**Zinc-doped crystals and their density of states near the Fermi level and substitution energy**

I calculated the density of states near the Fermi level and substitution energy of 10 zinc-doped crystals with PBEsol, running the unnamed code, and set out the values in the table below.

| crystal | crystal structure | defect | DOS within 0.4 eV of the Fermi level (states/eV per atom) | substitution energy (eV) |
|---|---|---|---|---|
| Ru | fcc | Zn-doped, cell of 27 atoms | 1.0 | 0.03 |
| FeCoB | Fmmm | Zn-doped, cell of 36 atoms | 0.9 | 1.02 |
| La2GaIn | P4/mmm | Zn-doped, cell of 32 atoms | 0.7 | 0.53 |
| CoTe2 | Pnnm | Zn-doped, cell of 24 atoms | 0.7 | 0.72 |
| LaGa2PtIr | Cmme | Zn-doped, cell of 30 atoms | 0.5 | 0.93 |
| La3Co4Sn13 | Pm-3n | Zn-doped, cell of 40 atoms | 0.4 | 0.29 |
| CuAu | P4/mmm | Zn-doped, cell of 32 atoms | 0.3 | −0.38 |
| AlAs | NiAs type | Zn-doped, cell of 36 atoms | 0.3 | 0.82 |
| W4Si7Ge | Amm2 | Zn-doped, cell of 36 atoms | 0.2 | 0.94 |
| Cu2GeS3 | Imm2 | Zn-doped, cell of 30 atoms | 0.1 | −0.34 |

For these crystals, substitution energy and density of states near the Fermi level seem to vary independently of one another.